## The volume per atom, density and band gap of some crystals that contain phosphorus

For 11 crystals that contain phosphorus, we worked out the volume per atom, density and band gap. The method was PBEsol+D3(BJ), and the program was GPAW. The table shows the values. The column with the mean atomic mass needs no calculation. The formula is enough to find it. Measured band gaps are usually larger than those calculated with PBEsol+D3(BJ). Calculations of this kind do not tell us if each crystal can be made. Some of these crystals are only known on paper.

| crystal | structure | volume per atom (Å³) | density (g/cm³) | mean atomic mass (u) | band gap (eV) |
|---|---|---|---|---|---|
| Al4P3N | Amm2 | 17.157 | 2.60 | 26.86 | 0.0 |
| Li2Zn2SbP | P-4m2 | 17.132 | 4.80 | 49.56 | 0.3 |
| Ga4As3P | P-43m | 21.799 | 5.09 | 66.83 | 0.9 |
| Al2AsP | P-4m2 | 21.168 | 3.14 | 39.96 | 1.1 |
| Al2Ga2AsP3 | Amm2 | 20.633 | 3.63 | 45.16 | 1.2 |
| MgGeP2 | I-42d | 21.423 | 3.08 | 39.72 | 1.2 |
| Ga6AsP5 | Pmm2 | 20.480 | 4.38 | 54.01 | 1.3 |
| AlGa2As2P | Imm2 | 21.580 | 4.45 | 57.87 | 1.3 |
| AlGa3AsP3 | Cm | 20.652 | 4.06 | 50.50 | 1.4 |
| GaAlP2 | I-42d | 20.092 | 3.28 | 39.66 | 1.5 |
| AlGa3P4 | P-43m | 20.113 | 3.72 | 45.01 | 1.5 |

For mean atomic mass, Li2Zn2SbP and AlGa3AsP3 are almost equal (49.56 u and 50.50 u). For band gap, they are clearly apart (0.3 eV and 1.4 eV). We see no clear link between the mean atomic mass and the band gap here.